In the table below are the elastic constant C33 and Debye temperature of 16 crystals that contain copper. These values were not taken from elsewhere but calculated by us with PET-OMat-S in UPET.

```
crystal	C33 (GPa)	elastic Debye temperature (K)
Al4CuIr5 (P4/mmm)	350.28	400.81
AlCuTe2 (I-42d)	67.31	223.66
NiCuSn3 (P3m1)	74.21	134.59
ScCuSe2 (I-42d)	71.88	168.92
MgCdCu2O4 (P3m1)	189.69	315.56
CuSbS2 (R-3m)	95.14	161.05
CoCu2Pt (P4mm)	193.56	347.88
CoNiCuPt (P4mm)	214.27	372.62
Ti2Al9Ni2Cu2 (P3m1)	177.42	480.63
NbCuRhRu (P4mm)	346.17	360.74
FeCuSbAs (P3m1)	159.10	247.02
CuPTe2 (R-3m)	82.76	251.58
TaCu2Ru (P4/mmm)	239.84	329.47
NiCuPt (P3m1)	308.99	343.75
Zr2CuPt (P4/mmm)	156.21	208.20
Al4CoCu3 (P3m1)	157.84	370.19
```

Of all the entries, Ti2Al9Ni2Cu2 shows the highest Debye temperature, namely 480.63 K, and NiCuSn3 the lowest, namely 134.59 K. The table suggests that a higher elastic constant C33 goes, more often than not, with a higher Debye temperature. Against this trend, NiCuPt combines a higher elastic constant C33 than Ti2Al9Ni2Cu2 (308.99 GPa versus 177.42 GPa) with a Debye temperature that is lower (343.75 K versus 480.63 K).